For 7 crystals that contain silicon, the volume per atom, density of states near the Fermi level and density were calculated with PBEsol using SIESTA, and the results are collected in the table below. The mean atomic mass requires no calculation. It is obtained from the formula of each crystal.

```
crystal    structure  volume per atom (Å³)  DOS within 0.2 eV of the Fermi level (states/eV per atom)  mean atomic mass (u)  density (g/cm³)
ZrCo2Si2      I4/mmm                  13.2                                                      0.521                  53.1              6.7
TiTaV2Si4       Pmm2                  14.0                                                      0.511                  55.4              6.6
WSiC2           P3m1                  11.5                                                      0.388                  59.0              8.5
NiRuSiGe      P2_1/m                  13.4                                                      0.363                  65.1              8.1
HfCo2Si2      I4/mmm                  13.0                                                      0.512                  70.5              9.0
SiGeSn          Imm2                  25.7                                                      0.074                  73.1              4.7
CoPtSi      P6_3/mmc                  12.3                                                      0.565                  94.0             12.7
```

Of the crystals in the table, SiGeSn has the largest volume per atom (25.7 Å³) and WSiC2 the smallest (11.5 Å³). A tendency can be observed for the density to be lower in crystals whose volume per atom is larger, though not without exceptions. NiRuSiGe departs from this tendency: its volume per atom is larger than that of ZrCo2Si2 (13.4 Å³ against 13.2 Å³), yet its density is higher (8.1 g/cm³ against 6.7 g/cm³). Although NiRuSiGe has the larger volume per atom, it is the denser of the two. This is because its atoms are heavier on average, with a mean atomic mass of 65.1 u against 53.1 u for ZrCo2Si2. Since density is the mean atomic mass divided by the volume per atom, the heavier atoms more than compensate for the additional volume.